### Band gap and surface energy across a set of films with (11-20) faces that contain tellurium

The table below collects the band gap and surface energy of 7 films with (11-20) faces that contain tellurium, all of them calculated with LDA in SIESTA 5.4.2.

| crystal | crystal structure | film | band gap (eV) | surface energy (J/m²) |
|---|---|---|---|---|
| Pb2TeSe(11-20) | R-3m | 6.7 Å | 0.00 | 0.7 |
| Cd2TeSe(11-20) | P3m1 | 6.7 Å | 1.81 | 0.4 |
| NiPtTe2(11-20) | R3m | 5.8 Å | 0.00 | 0.9 |
| GeTe(11-20) | R3m | 4.2 Å | 0.45 | 0.4 |
| ZnHgTeSe(11-20) | P3m1 | 4.3 Å | 2.45 | 0.3 |
| MgCdTe2(11-20) | P3m1 | 6.9 Å | 2.29 | 0.4 |
| Ge2TeS(11-20) | R3m | 10.0 Å | 0.59 | 0.5 |

The surface energy and the band gap tend to run in opposite directions: where the surface energy is higher, the band gap is mostly smaller. The tendency does not hold everywhere. Compared with GeTe(11-20), Ge2TeS(11-20) has the higher surface energy (0.5 J/m² against 0.4 J/m²) but a band gap that is larger, 0.59 eV against 0.45 eV.